### Table of surface energy and work function for films with (110) faces

Each of the 16 films with (110) faces in the table was calculated with PBEsol in Quantum ESPRESSO, and the rows give the resulting surface energy and work function.

| crystal | crystal structure | film | surface energy (J/m²) | work function (eV) |
|---|---|---|---|---|
| SnPb(110) | Pmma | 11.8 Å | 0.069 | 3.86 |
| Li2InPd(110) | F-43m | 8.9 Å | 0.987 | 4.00 |
| Cu(110) | fcc | 6.3 Å | 1.925 | 4.48 |
| TiMnGa2(110) | Pmmm | 4.4 Å | 1.543 | 4.51 |
| TiAlCo2(110) | P4/mmm | 8.3 Å | 1.992 | 4.59 |
| TiAlNiRu(110) | P4mm | 4.3 Å | 2.127 | 4.62 |
| Rh(110) | fcc | 6.7 Å | 2.869 | 4.65 |
| NiSi2(110) | fluorite | 15.2 Å | 1.312 | 4.70 |
| FeNi(110) | P4/mmm | 8.8 Å | 2.778 | 4.71 |
| GaN(110) | rock salt | 7.5 Å | 2.029 | 4.73 |
| NiSiGe(110) | half-Heusler | 9.8 Å | 1.138 | 4.77 |
| Al2NiCu(110) | P4/mmm | 8.2 Å | 1.506 | 4.79 |
| Ga2NiPt(110) | P4/mmm | 8.5 Å | 0.957 | 4.83 |
| CoSi(110) | CsCl type | 9.7 Å | 1.152 | 4.92 |
| NiCu3(110) | Pmmm | 8.2 Å | 1.820 | 5.05 |
| CdS(110) | rock salt | 13.4 Å | 0.724 | 5.07 |

In these data the surface energy does not follow the work function in any evident way. Of all crystals in the table, Rh(110) has the highest surface energy, at 2.869 J/m², and SnPb(110) the lowest, at 0.069 J/m². NiSi2(110) and FeNi(110) sit almost level in work function (4.70 eV and 4.71 eV), while their surface energy values, 1.312 J/m² and 2.778 J/m², are well apart.